## Crystals that contain tin: calculated mean nearest-neighbour distance and formation energy

The following table gives calculated values for the mean nearest-neighbour distance and formation energy of 21 crystals that contain tin. The calculations were carried out in UPET with PET-OMat-S. We should point out that the mean atomic mass is simply obtained from the formula and was not calculated.

```
crystal         structure  mean nearest-neighbour distance (Å)  mean atomic mass (u)  formation energy (eV/atom)
Cs2Sn2Br3Cl3        P-4m2                                 3.10                    85                       −1.49
ZnSnPbCl6            P312                                 2.61                    67                       −1.19
TiSn3S8              R-3m                                 2.53                    55                       −0.56
Ti6Sn2B             P-62m                                 2.56                    59                       −0.42
Cs2Rb2Au7Sn2          R3m                                 2.99                   158                       −0.39
Sn3TeSeS             P3m1                                 2.97                    99                       −0.37
Sn5Te4Se             C2/m                                 3.13                   118                       −0.32
Zn3Pt3Sn2            Pmm2                                 2.69                   127                       −0.30
CdAg2SnTe2Se2        Aem2                                 2.69                   108                       −0.23
Zr3Sn               Fm-3m                                 3.07                    98                       −0.22
AuPdSn6Bi2             P2                                 2.87                   143                       −0.13
NiSn4                Ccce                                 2.74                   107                       −0.11
Ag5PdSn2             Pmm2                                 2.89                   110                       −0.11
Ru4SiSn3               R3                                 2.53                    99                       −0.09
Ni2CuAuSn2          P-3m1                                 2.64                   103                       −0.07
SiGe4SnN8            C2/m                                 1.94                    39                       −0.07
Co2CuAgSn4           P2/m                                 2.60                    96                       −0.01
Si14SnPb            P-42m                                 2.42                    45                        0.13
Ge4Sn5C              Imm2                                 2.50                    90                        0.26
SiGe2SnC4      I2_12_12_1                                 1.98                    43                        0.35
CdSnSbN              P3m1                                 2.34                    92                        0.35
```

There is a general tendency for the mean atomic mass to be higher where the mean nearest-neighbour distance is larger. The trend does not hold for Cs2Sn2Br3Cl3 and Zn3Pt3Sn2. Although the mean nearest-neighbour distance of Cs2Sn2Br3Cl3 is larger (3.10 Å compared with 2.69 Å), its mean atomic mass of 85 u is lower than the 127 u of Zn3Pt3Sn2. Another exception is found when Zr3Sn is compared with CdAg2SnTe2Se2. The mean nearest-neighbour distance of Zr3Sn is larger, at 3.07 Å compared with 2.69 Å for CdAg2SnTe2Se2, but its mean atomic mass of 98 u is lower than the value of 108 u for CdAg2SnTe2Se2. Of the crystals in the table, Sn5Te4Se has the largest mean nearest-neighbour distance, 3.13 Å, and SiGe4SnN8 has the smallest, 1.94 Å.